## Defect formation energy, maximum shift of a host atom and outward shift of the neighbours of potassium vacancies

Ran 7 potassium vacancies in GPAW with PBE. The table lists the resulting defect formation energy, maximum shift of a host atom and outward shift of the neighbours.

| crystal | crystal structure | defect | defect formation energy (eV) | max. shift of a host atom (Å) | mean outward shift of neighbours (Å) |
|---|---|---|---|---|---|
| K2PtH6 | Fm-3m | K vacancy, cell of 35 atoms | 4.5 | 0.1 | 0.105 |
| K2CaC2O6 | R-3m | K vacancy, cell of 32 atoms | 3.6 | 0.3 | 0.108 |
| K4Li2AsP | Amm2 | K vacancy (site 2 of 2), −3% biaxial strain in the (001) plane, cell of 31 atoms | 1.2 | 0.7 | -0.128 |
| KInS2 | R-3m | K vacancy, cell of 27 atoms | 3.0 | 0.1 | 0.019 |
| K4ZnP2 | R-3m | K vacancy (10-fold site), cell of 27 atoms | 1.6 | 0.4 | -0.124 |
| KCaCO3F | P-6m2 | K vacancy, cell of 27 atoms | 4.3 | 0.3 | 0.133 |
| KNa2AuO2 | Pnnm | K vacancy, cell of 23 atoms | 2.5 | 0.2 | 0.145 |

Largest value of defect formation energy is for the K vacancy in K2PtH6 (4.5 eV). Smallest is for the K vacancy in K4Li2AsP (1.2 eV). Trend: larger maximum shift of a host atom, lower defect formation energy. It holds for most rows, not all. Compare the K vacancy in KCaCO3F and the K vacancy in KInS2. The K vacancy in KCaCO3F has the larger maximum shift of a host atom, 0.3 Å against 0.1 Å. But its defect formation energy is higher, 4.3 eV against 3.0 eV.